The workflow computed maximum atomic spin moment and band gap for 8 crystals that contain chlorine. It used WC as the method and GPAW as the program. The results are collected in the following table. The crystal structures were relaxed beforehand with PBEsol. The column for mean atomic mass does not come from the calculations. It is derived from the formula of each crystal.

| crystal | structure | max. spin moment of an atom (μB) | mean atomic mass (u) | band gap (eV) |
|---|---|---|---|---|
| NaMnCl3 | R-3 | 4.361 | 36.9 | 2.15 |
| NaLiMn2Cl6 | R3 | 4.360 | 35.3 | 2.11 |
| LiMnCl3 | R-3 | 4.355 | 33.6 | 2.05 |
| CsMnCl3 | R-3m | 4.321 | 58.8 | 0.99 |
| K2ReCl6 | Fm-3m | 2.132 | 53.0 | 0.77 |
| Na2ReCl6 | Fm-3m | 2.127 | 49.4 | 0.63 |
| CsNiCl3 | R-3m | 1.481 | 59.6 | 0.46 |
| CsCoCl3 | R-3m | 2.419 | 59.6 | 0.00 |

The maximum atomic spin moment is largest for NaMnCl3 (4.361 μB) and smallest for CsNiCl3 (1.481 μB). Crystals with a larger maximum atomic spin moment mostly have a larger band gap as well. The tendency does not hold for every pair. For CsCoCl3, the maximum atomic spin moment is larger than for Na2ReCl6 (2.419 μB and 2.127 μB), but the band gap is smaller (0.00 eV and 0.63 eV). Of the crystals in the table, 4 contain manganese. Their mean maximum atomic spin moment is 4.349 μB. For the rest the mean is 2.040 μB.